## Volumes per atom of crystals of space group R3m

Calculations with PET-OMat-S+D3(BJ), carried out in UPET 0.3.1, yielded the volumes per atom of the 10 crystals of space group R3m shown in the table. The mean atomic mass follows from the composition and is therefore not a calculated result.

```json
[
  {"crystal": "GaTlTeSe", "volume per atom (Å³)": 29.560, "mean atomic mass (u)": 120.17},
  {"crystal": "CdHgTeS", "volume per atom (Å³)": 30.203, "mean atomic mass (u)": 118.16},
  {"crystal": "Mg2PbI6", "volume per atom (Å³)": 35.814, "mean atomic mass (u)": 113.02},
  {"crystal": "GaTe", "volume per atom (Å³)": 29.770, "mean atomic mass (u)": 98.66},
  {"crystal": "AlGa6P7", "volume per atom (Å³)": 20.183, "mean atomic mass (u)": 47.30},
  {"crystal": "SrZrO3", "volume per atom (Å³)": 14.335, "mean atomic mass (u)": 45.37},
  {"crystal": "InGaZnO4", "volume per atom (Å³)": 11.956, "mean atomic mass (u)": 44.85},
  {"crystal": "TaNbMo2O11", "volume per atom (Å³)": 15.826, "mean atomic mass (u)": 42.78},
  {"crystal": "ScGaN2", "volume per atom (Å³)": 12.978, "mean atomic mass (u)": 35.67},
  {"crystal": "H6CNF", "volume per atom (Å³)": 8.219, "mean atomic mass (u)": 5.67}
]
```

A general tendency is observed for the volume per atom and the mean atomic mass to rise together. The tendency is not followed by Mg2PbI6 and GaTlTeSe. Although the volume per atom of Mg2PbI6 is larger (35.814 Å³ against 29.560 Å³), its mean atomic mass is lower than that of GaTlTeSe (113.02 u against 120.17 u). The mean volume per atom is 29.844 Å³ among the 3 crystals that contain tellurium and 17.044 Å³ among the others.